The table below lists the volume per atom, density and lattice parameter b of 7 crystals of space group Fmm2 that contain boron, calculated with rVV10 in VASP.

```
crystal    volume per atom (Å³)  density (g/cm³)  b (Å)
CoNi2PtB2                   9.9            11.00   7.27
FeCoNi2B2                   8.9             7.88   7.17
MnCoNi2B2                   9.0             7.80   7.28
BAs                        19.4             3.66   7.74
AlB2N3                     10.4             2.41   8.18
BN                          9.1             2.26   6.60
BP                         16.9             2.05   7.54
```

Of all entries, AlB2N3 has the largest lattice parameter b (8.18 Å) and BN the smallest (6.60 Å). A larger lattice parameter b mostly goes with a larger volume per atom in this table. An exception: FeCoNi2B2 has a larger lattice parameter b than BN (7.17 Å and 6.60 Å), but the volume per atom of FeCoNi2B2, 8.9 Å³, is smaller than that of BN, 9.1 Å³.